**Computed mean nearest-neighbour distance, density and formation energy for a set of crystals that contain tin**

The following table reports calculated mean nearest-neighbour distance, density and formation energy for 18 crystals that contain tin, obtained with MACE-MPA-0 in MACE 0.3.16. The mean atomic mass listed in the table is not a calculated quantity but follows directly from the chemical formula.

```
crystal              mean nearest-neighbour distance (Å)  mean atomic mass (u)  density (g/cm³)  formation energy (eV/atom)
Si3SnO8 (P2)                                        1.80                 27.58              5.1                      -2.409
Ti4Zn3SnO12 (Im-3)                                  2.03                 34.92              5.4                      -2.442
Li5Sn2 (R-3m)                                       2.79                 38.87              3.6                      -0.403
TiGe2SnO6 (Fm-3m)                                   2.12                 40.78              5.4                      -1.615
GeSnO4 (R-3m)                                       1.79                 42.56              2.8                      -1.512
Zn2SnO3 (P6_3mc)                                    2.05                 49.58              5.7                      -1.359
TiMo2SnS8 (C2/m)                                    2.45                 51.25              4.1                      -0.671
Cu2ZnSnS4 (I-4)                                     2.34                 54.93              4.5                      -0.464
ZrHf2SnO8 (Pmm2)                                    2.07                 57.91              8.4                      -3.123
Ti3VCo8Sn4 (Pm-3m)                                  2.61                 71.30              8.6                      -0.293
ZnAu2SnO4 (P-3m1)                                   2.08                 80.25              9.2                      -0.872
Zn3Pd3GeSn (Pm)                                     2.68                 88.34              9.2                      -0.319
SrTiSnPbSe6 (F-43m)                                 2.76                 93.52              5.7                      -0.629
Cu4AuSn (C2)                                        2.67                 94.98             10.7                      -0.004
SnPbSeS (P4/mmm)                                    3.02                109.24              6.6                      -0.482
Cu2AuSn (Amm2)                                      2.72                110.69             11.1                       0.005
CoAuSn (I4/mmm)                                     2.67                124.87             11.8                       0.062
Sn2Pb2Te3Se (Pmmm)                                  3.17                139.20              7.0                      -0.393
```

In general, the density increases with the mean atomic mass, so that a higher mean atomic mass mostly goes along with a higher density. This trend is not without exceptions. GeSnO4 has a higher mean atomic mass than Si3SnO8 (42.56 u against 27.58 u), yet its density is lower (2.8 g/cm³ against 5.1 g/cm³). The lower density of GeSnO4 despite its heavier atoms follows from the room they occupy: the volume per atom is 25.511 Å³, against 8.931 Å³ for Si3SnO8. As density equals the mean atomic mass divided by the volume per atom, the larger volume outweighs the larger mass. The 4 crystals that contain gold have a mean density of 10.7 g/cm³, compared with 5.9 g/cm³ for the remaining crystals.